This table gives computed maximum shift of a host atom and outward shift of the neighbours for 12 point defects in crystals that contain phosphorus. The calculations used PBE+D3(BJ) as implemented in VASP 6.6.1.

| crystal | crystal structure | defect | max. shift of a host atom (Å) | mean outward shift of neighbours (Å) |
|---|---|---|---|---|
| SbPO4 | P2_1/m | Sb vacancy, cell of 23 atoms | 1.02 | 0.37 |
| AlB5P3N3 | Cm | N vacancy (site 2 of 3), cell of 35 atoms | 0.67 | 0.21 |
| TiPBr | P3m1 | Ti-on-P antisite, cell of 27 atoms | 0.22 | 0.18 |
| AlBPN | R3m | Al-on-P antisite, cell of 28 atoms | 0.15 | 0.14 |
| GaBPN | P-6m2 | Ga vacancy, cell of 35 atoms | 0.43 | 0.10 |
| ZrPCl | P3m1 | Cl vacancy, +0.8% biaxial strain in the (0001) plane, cell of 26 atoms | 0.11 | 0.10 |
| NiPS3 | C2/m | P-on-Ni antisite, cell of 30 atoms | 0.09 | 0.06 |
| Pd3P2S8 | P-3m1 | S-on-Pd antisite, cell of 26 atoms | 0.09 | 0.05 |
| Al2GaB3P3N3 | P-62m | Al-on-B antisite (site 2 of 2), cell of 36 atoms | 0.93 | -0.06 |
| NbPBr | P-6m2 | Nb vacancy (next to 6 Br), −0.75% biaxial strain in the (0001) plane, cell of 23 atoms | 0.15 | -0.13 |
| SiP2 | Pbam | Si vacancy (site 1 of 2), cell of 47 atoms | 1.20 | -0.28 |
| AlPSe2S2 | P-4 | P vacancy, cell of 23 atoms | 0.75 | -0.37 |

No systematic dependence of the maximum shift of a host atom on the outward shift of the neighbours appears in these data. The outward shift of the neighbours spans from -0.37 Å for the P vacancy in AlPSe2S2 to 0.37 Å for the Sb vacancy in SbPO4.